For 11 crystals that contain gallium, we calculated the volume per atom and minimum direct gap with HSE06, using VASP. The results are collected in the table that follows.

```
crystal,volume per atom (Å³),minimum direct gap (eV)
Al2GaSb3 (Imm2),29.2,1.65
Al2GaP3 (Imm2),20.4,2.63
SrGaSiH (P3m1),18.8,1.76
GaN (rock salt),9.4,4.21
GaAgSe2 (P-4m2),25.0,0.94
KMg2GaS4 (I-42m),23.5,3.84
GaCuS2 (R-3m),19.4,2.54
GaAs (zinc blende),22.9,1.39
GaP (zinc blende),20.3,2.81
Li2Ga2TeO3 (C2),17.3,3.02
GaCuTe2 (I-42d),27.6,1.32
```

The minimum direct gap and the volume per atom are broadly linked in an inverse way, in that crystals with a larger minimum direct gap mostly show a smaller volume per atom. The tendency does not hold everywhere. Compared with SrGaSiH, KMg2GaS4 has a larger minimum direct gap (3.84 eV against 1.76 eV) but a larger volume per atom (23.5 Å³ against 18.8 Å³). Of all the crystals in the table, GaN has the largest minimum direct gap, at 4.21 eV, and GaAgSe2 has the smallest, at 0.94 eV.